**Table of band gap, onset of strong absorption and reflectance at 589 nm for crystals of four elements**

This table reports the band gap, onset of strong absorption and reflectance at 589 nm of 7 crystals of four elements, calculated with r2SCAN using VASP 6.6.1. Before these calculations, the structures had been relaxed with PBEsol.

```
crystal     structure  band gap (eV)  onset of absorption above 10 per μm (eV)  reflectance at 589 nm (%)
ZrZnCu2Se4      I-42m           1.02                                       2.0                      38.00
ZrZnAg2Se4      I-42m           1.23                                       2.4                      30.43
Lu2NbVO8           C2           2.98                                       3.5                      17.15
LaLu2YO6       Pmn2_1           5.00                                       5.3                      12.77
LaLu4Y3O12         Pm           4.99                                       5.4                      12.54
KNa3H4S4           P1           3.55                                       5.6                       6.42
K3NaH4S4           P1           3.48                                       5.4                       5.72
```

There is a general tendency for the onset of strong absorption to be lower where the reflectance at 589 nm is higher. This does not hold for KNa3H4S4 compared with K3NaH4S4. With a higher reflectance at 589 nm, 6.42 % versus 5.72 %, KNa3H4S4 nonetheless has a higher onset of strong absorption, 5.6 eV versus 5.4 eV.